Listed below are the change in volume per atom and density of states near the Fermi level of 12 point defects in crystals that contain aluminium. All values are calculated, with PBEsol as the method and the unnamed code as the program.

```
crystal      crystal structure                      defect  change in volume (%)  DOS within 0.4 eV of the Fermi level (states/eV per atom)
Sc9Al3O2                 P-3m1                    11.1% Co                  -0.9                                                       0.82
MnAl                    P4/mmm                       5% Ga                  -0.1                                                       0.59
TiAl2                     Cmmm  Hf-doped, cell of 36 atoms                   1.0                                                       0.48
Al2NiO4                 spinel  Ti-doped, cell of 28 atoms                   1.7                                                       0.44
AlNi                 CsCl type                    6.25% Ga                   0.1                                                       0.43
Al2Cu                   I4/mcm                    12.5% Ir                   1.0                                                       0.35
AlPd                 CsCl type  Ge-doped, cell of 32 atoms                   0.4                                                       0.34
Ti3Ta3Al2C4               P3m1                    16.7% Ag                   0.7                                                       0.34
Al3Cu2Ru                  Pmma  Ga-doped, cell of 24 atoms                   0.1                                                       0.32
Al3Ir                 P6_3/mmc                      25% Co                  -2.2                                                       0.24
Al5Mo                     R-3c  Hg-doped, cell of 48 atoms                   0.9                                                       0.23
AlPt                     P2_13  Si-doped, cell of 32 atoms                  -0.2                                                       0.12
```

For these crystals, density of states near the Fermi level and change in volume per atom appear to vary independently of each other. Among all entries, the change in volume per atom is largest for Ti-doped Al2NiO4, with 1.7 %, and smallest for Al3Ir with 25% Co, with -2.2 %.